Films with (111) faces: electron affinity, minimum direct gap and ionisation energy

Below are calculated values of electron affinity, minimum direct gap and ionisation energy for 7 films with (111) faces. The calculations used HSE06@PBE in GPAW 26.7.0. The crystal structures had been relaxed with PBEsol before these calculations.

```
crystal     crystal structure                     film  electron affinity (eV)  minimum direct gap (eV)  ionisation energy (eV)
Rb2Se(111)       antifluorite                   13.8 Å                    1.12                      2.8                   3.712
Si(111)               diamond          6.3 Å, H-capped                    3.20                      2.8                   5.272
Na2O(111)                   –  13 Å, Na at the surface                    1.31                      3.0                   4.352
C(111)                diamond          8.2 Å, H-capped                    0.69                      3.6                   4.266
Li2Te(111)       antifluorite                   14.9 Å                    1.54                      3.8                   4.909
SnF2(111)            fluorite                   16.7 Å                    2.21                      4.4                   6.383
SrF2(111)            fluorite                   10.0 Å                    1.07                      8.5                   9.521
```

Where the ionisation energy is higher, the minimum direct gap is mostly larger too. Compare Si(111) with C(111). The ionisation energy of Si(111) is higher, at 5.272 eV versus 4.266 eV. Its minimum direct gap, at 2.8 eV versus 3.6 eV, is smaller all the same.